Maximum gap near the Fermi level, change in volume per atom and distance to the site's neighbours across point defects in crystals that contain oxygen

For 13 point defects in crystals that contain oxygen, PBEsol calculations in VASP 6.6.1 yield the maximum gap near the Fermi level, change in volume per atom and distance to the site's neighbours shown in the table.

| crystal | crystal structure | defect | max. gap near the Fermi level (eV) | change in volume (%) | mean distance to neighbours (Å) |
|---|---|---|---|---|---|
| CsIO3 | R3m | 25% Si, −1.6% biaxial strain in the (0001) plane | 3.321 | 0.61 | 1.5834 |
| Ta2O5 | Cmmm | 10% F | 1.642 | 0.87 | 1.9520 |
| MgZn2O3 | P2_1/m | Al-doped, cell of 24 atoms | 1.452 | 1.17 | 1.9710 |
| GeSnO4 | Cmmm | 12.5% Ta | 0.988 | 2.43 | 1.9956 |
| Li2TaNbO6 | R-3 | Hf-doped, cell of 40 atoms | 2.814 | 0.98 | 2.0550 |
| BaNiO3 | P6_3mc | Ag-doped, cell of 30 atoms | 0.364 | 2.85 | 2.0766 |
| Y2Ge2O7 | C2/m | Hf-doped, cell of 33 atoms | 3.700 | -2.09 | 2.0769 |
| Mg2ZnO3 | I4/mmm | 16.7% N, +0.75% biaxial strain in the (001) plane | 2.132 | 1.43 | 2.1308 |
| LiAlO2 | R-3m | 7.69% Cd, +1% biaxial strain in the (0001) plane | 5.179 | 0.95 | 2.1466 |
| ZnO | rock salt | 25% H | 0.995 | 2.08 | 2.1518 |
| LiTaO3 | R3c | Sb-doped, cell of 70 atoms | 2.293 | 2.88 | 2.2507 |
| CaMgO2 | R-3m | In-doped, cell of 28 atoms | 2.488 | 0.96 | 2.3788 |
| Ba3Zr2O7 | I4/mmm | 7.14% As | 1.174 | 6.04 | 2.6004 |

In general, where the maximum gap near the Fermi level is larger, the change in volume per atom is smaller. One exception is Hf-doped Li2TaNbO6 compared with Ta2O5 with 10% F. Its maximum gap near the Fermi level is larger (2.814 eV against 1.642 eV), while its change in volume per atom is larger (0.98 % against 0.87 %). Averaged over the 3 crystals that contain lithium, the maximum gap near the Fermi level is 3.429 eV. The other crystals average 1.826 eV.